### Calculated mean nearest-neighbour distance and maximum zone-centre phonon frequency without LO shift of crystals of two elements

The table below gives the mean nearest-neighbour distance and maximum zone-centre phonon frequency without LO shift for 7 crystals of two elements. All values were obtained from PBE calculations carried out in GPAW 26.7.0.

```
crystal,mean nearest-neighbour distance (Å),"max. phonon at Γ, no LO shift (cm⁻¹)"
SnO2 (R32),1.954,803.12
Ta2C (CdI2 type),2.198,648.80
MoP (I4_1md),2.461,426.24
GaGe (zinc blende),2.519,187.73
Ge5Sn (P-62m),2.528,272.10
TaSe4 (P4/mcc),2.610,220.43
TaCr (Cmmm),2.619,233.99
```

With a mean nearest-neighbour distance of 2.619 Å, TaCr stands at the upper end of the range, while SnO2, at 1.954 Å, marks the lower end. A larger mean nearest-neighbour distance is, for most of the crystals, accompanied by a lower maximum zone-centre phonon frequency without LO shift. For TaCr and GaGe the trend is reversed: TaCr has the larger mean nearest-neighbour distance of the two (2.619 Å against 2.519 Å), while its maximum zone-centre phonon frequency without LO shift is higher (233.99 cm⁻¹ against 187.73 cm⁻¹).